### Heat capacity at 300 K, elastic constant C33 and minimum optical phonon frequency for a set of crystals of space group I4_1/amd

We calculated the heat capacity at 300 K, elastic constant C33 and minimum optical phonon frequency of 16 crystals of space group I4_1/amd with PET-OMAD-S. The calculations used UPET 0.3.1. The table gives the results.

| crystal | isobaric heat capacity at 300 K (J/(K·mol of atoms)) | C33 (GPa) | min. optical phonon at Γ (cm⁻¹) |
|---|---|---|---|
| CrB | 17.05 | 560 | 184.82 |
| WB | 19.27 | 508 | 118.36 |
| MoB | 18.80 | 481 | 152.29 |
| HfSiO4 | 16.94 | 472 | 145.62 |
| ScAsO4 | 18.38 | 347 | 96.66 |
| LuAsO4 | 19.15 | 312 | 96.06 |
| LuPO4 | 17.33 | 284 | 95.27 |
| YTaO4 | 19.56 | 252 | 75.35 |
| HfO2 | 19.36 | 227 | 108.20 |
| Ge2C | 20.11 | 196 | 112.44 |
| TiAl | 22.71 | 183 | 174.98 |
| CaSi2 | 22.75 | 172 | 103.85 |
| Si | 22.63 | 166 | 139.30 |
| SrSi2 | 23.62 | 157 | 119.71 |
| Ge2Sn | 23.66 | 79 | 51.00 |
| LiAg | 25.24 | 75 | 114.38 |

The heat capacity at 300 K ranges from 16.94 J/(K·mol of atoms) for HfSiO4 to 25.24 J/(K·mol of atoms) for LiAg. Crystals with a higher heat capacity at 300 K tend to have a lower elastic constant C33. WB and LuPO4 go against this trend. The heat capacity at 300 K of WB is higher (19.27 J/(K·mol of atoms) against 17.33 J/(K·mol of atoms)). Yet its elastic constant C33 is higher: 508 GPa against 284 GPa. WB and HfO2 have nearly the same heat capacity at 300 K, 19.27 J/(K·mol of atoms) and 19.36 J/(K·mol of atoms). Their elastic constants C33 differ clearly: 508 GPa and 227 GPa.